**Calculated lattice parameter c and density of crystals of space group P6_3mc that contain arsenic**

The following table holds calculated values of the lattice parameter c and density for 6 crystals of space group P6_3mc that contain arsenic. The calculations were done with LDA in CP2K.

```
crystal	c (Å)	density (g/cm³)
CaAlAsO	11.066	3.7
CaGaAsO	11.267	4.6
CaInAsO	11.781	5.0
KSnAs	12.371	4.4
RbSnAs	12.926	4.9
CsSnAs	13.399	5.4
```

The lattice parameter c and the density broadly rise together: the crystals with a larger lattice parameter c mostly have a higher density. Against this tendency, KSnAs has a larger lattice parameter c than CaGaAsO (12.371 Å against 11.267 Å) and still a lower density (4.4 g/cm³ against 4.6 g/cm³). The highest density in the table is found for CsSnAs (5.4 g/cm³), and the lowest for CaAlAsO (3.7 g/cm³). When one element is exchanged for heavier members of the same group, as in CaAlAsO 3.7 g/cm³, CaGaAsO 4.6 g/cm³, CaInAsO 5.0 g/cm³, the density rises at each step.